For 15 crystals that contain nickel, the mean nearest-neighbour distance and density were calculated in CP2K 2026.2 at the PBE level and are listed below.

```json
[
  {"crystal": "Ni3PtSi4", "structure": "P4mm", "mean nearest-neighbour distance (Å)": 2.337, "density (g/cm³)": 7.9},
  {"crystal": "Co4NiSi10", "structure": "I4/mmm", "mean nearest-neighbour distance (Å)": 2.313, "density (g/cm³)": 4.9},
  {"crystal": "NiRuGe2", "structure": "Pmn2_1", "mean nearest-neighbour distance (Å)": 2.434, "density (g/cm³)": 8.6},
  {"crystal": "Al3Ni2Rh", "structure": "P4/mmm", "mean nearest-neighbour distance (Å)": 2.530, "density (g/cm³)": 6.6},
  {"crystal": "NiRu3Si8", "structure": "Pm-3m", "mean nearest-neighbour distance (Å)": 2.364, "density (g/cm³)": 5.5},
  {"crystal": "CoNi3Ge4", "structure": "R3", "mean nearest-neighbour distance (Å)": 2.445, "density (g/cm³)": 8.2},
  {"crystal": "LiNi", "structure": "CsCl type", "mean nearest-neighbour distance (Å)": 2.443, "density (g/cm³)": 4.9},
  {"crystal": "NiO", "structure": "rock salt", "mean nearest-neighbour distance (Å)": 2.120, "density (g/cm³)": 6.5},
  {"crystal": "Al2NiRu", "structure": "P4/mmm", "mean nearest-neighbour distance (Å)": 2.563, "density (g/cm³)": 6.9},
  {"crystal": "Ni3Sn", "structure": "Cu3Au type", "mean nearest-neighbour distance (Å)": 2.658, "density (g/cm³)": 9.2},
  {"crystal": "LaNi2Si", "structure": "R-3m", "mean nearest-neighbour distance (Å)": 2.531, "density (g/cm³)": 6.6},
  {"crystal": "CrFeNi4S8", "structure": "F-43m", "mean nearest-neighbour distance (Å)": 2.190, "density (g/cm³)": 4.7},
  {"crystal": "NiPdSi", "structure": "P-62m", "mean nearest-neighbour distance (Å)": 2.382, "density (g/cm³)": 8.3},
  {"crystal": "TaNiSi2", "structure": "I4/mmm", "mean nearest-neighbour distance (Å)": 2.593, "density (g/cm³)": 9.0},
  {"crystal": "Ta2Ni3Ru3", "structure": "Pmmm", "mean nearest-neighbour distance (Å)": 2.641, "density (g/cm³)": 12.8}
]
```

Where mean nearest-neighbour distance is larger, density is usually higher too. One exception: LaNi2Si has the larger mean nearest-neighbour distance (2.531 Å against 2.382 Å for NiPdSi), yet its density (6.6 g/cm³) is lower than that of NiPdSi (8.3 g/cm³). Comparing LiNi with Ni3PtSi4 gives another exception. The mean nearest-neighbour distance is larger for LiNi (2.443 Å, compared with 2.337 Å for Ni3PtSi4), yet the density of LiNi is lower (4.9 g/cm³, compared with 7.9 g/cm³ for Ni3PtSi4). The highest density in the table belongs to Ta2Ni3Ru3 (12.8 g/cm³), the lowest to CrFeNi4S8 (4.7 g/cm³).